Calculated effective electron mass and band gap of crystals of space group Cm

The table below gives the effective electron mass and band gap of 8 crystals of space group Cm, calculated with PBEsol in VASP.

```
crystal         electron mass (mₑ)  band gap (eV)
ScAlIn2O6                    0.299          2.198
WMo2TeO12                    0.581          0.794
CdHg3Pb2Te4Se2               0.199          0.536
Zn3Cd5Se4S4                  0.092          0.684
Al7InSb2As2P4                0.347          0.604
Ca4TeSe3                     0.303          2.498
Sc4In3N7                     0.706          1.525
ZrSnPb2Se6                   0.514          0.613
```

No clear pattern links the band gap to the effective electron mass in these data. For the 4 crystals that contain selenium, the effective electron mass averages 0.277 mₑ. The remaining entries average 0.483 mₑ.